We calculated the Young's modulus, elastic constant C11 and volume per atom of 8 crystals that contain aluminium with r2SCAN, using the unnamed code, and collect the values below.

| crystal | Young's modulus (GPa) | C11 (GPa) | volume per atom (Å³) |
|---|---|---|---|
| Al3CuAg (P3m1) | 105.8 | 174.47 | 16.07 |
| Ti3AlGe (Pm-3m) | 112.2 | 267.48 | 20.13 |
| Sc4Al3Ru (Im-3m) | 154.1 | 138.68 | 18.43 |
| Al6Co3PtRu2 (P4/mmm) | 286.5 | 306.20 | 12.54 |
| LiAl2Co (Heusler) | 192.3 | 177.15 | 12.27 |
| LaYAl2O6 (P4/mmm) | 358.3 | 378.32 | 10.42 |
| TiNbAlMo (F-43m) | 153.7 | 222.06 | 16.35 |
| YAl2N3 (P-3m1) | 319.8 | 403.05 | 10.34 |

Of all entries, Ti3AlGe has the largest volume per atom, 20.13 Å³, and YAl2N3 the smallest, 10.34 Å³. As the Young's modulus grows, the volume per atom tends to fall, though not in every case. Compare Sc4Al3Ru and Al3CuAg: the Young's modulus is 154.1 GPa for Sc4Al3Ru and 105.8 GPa for Al3CuAg, while the volume per atom is 18.43 Å³ and 16.07 Å³. Against the tendency, the volume per atom of Sc4Al3Ru is larger.